Calculated distance to the site's neighbours and change in volume per atom of point defects in crystals that contain ruthenium

The following table gives calculated distance to the site's neighbours and change in volume per atom for 17 point defects in crystals that contain ruthenium. The calculations used PET-OMat-S as implemented in UPET.

```
crystal,crystal structure,defect,mean distance to neighbours (Å),change in volume (%)
Ga3Ru,P4_2/mnm,4.17% Pb,2.6762,1.7
Al4NiRu3,Im-3m,"Pd-doped, cell of 32 atoms",2.6288,0.9
Ba2TaRuO6,Fm-3m,"Mo-doped, cell of 40 atoms",2.0062,-0.4
RuO2,rutile,12.5% Cl,2.3052,8.4
RuReB4,P-6m2,"Mn-doped, cell of 24 atoms",2.1752,-1.4
Al4CuRu,I422,"Ag-doped, cell of 24 atoms",2.6540,0.0
RuTe2,Pa-3,12.5% In,2.9305,4.6
Al2CoRu,Heusler,"Cu-doped, cell of 32 atoms",2.5701,-0.3
Ru5Mo,P-6m2,20% Co,2.6369,-3.0
Al3Rh2Ru,P4/mmm,"In-doped, cell of 24 atoms",2.6771,2.3
NbRu2Mo,P4/mmm,"Mn-doped, cell of 32 atoms",2.7157,-1.5
CoNi2RuSi8,P2/m,"Zn-doped, cell of 24 atoms",2.4970,2.5
Sr2ZrRuO6,I4/m,16.7% N,2.0133,1.0
Co3IrRu,Cm,14.3% Cu,2.5844,0.1
LiRuN,P6_3mc,"Os-doped, +1.6% biaxial strain in the (0001) plane, cell of 24 atoms",1.8979,-0.4
Co3RuSi4,R3,6.25% Al,2.6237,0.5
ZrRuPb2O6,I4mm,16.7% N,2.2014,4.4
```

Among the crystals listed, RuO2 with 12.5% Cl has the largest change in volume per atom, at 8.4 %, and Ru5Mo with 20% Co the smallest change in volume per atom, at -3.0 %. Knowing the change in volume per atom of one of these crystals gives little indication of its distance to the site's neighbours. The 4 crystals that contain oxygen have a mean change in volume per atom of 3.4 %. For the others, the mean is 0.5 %.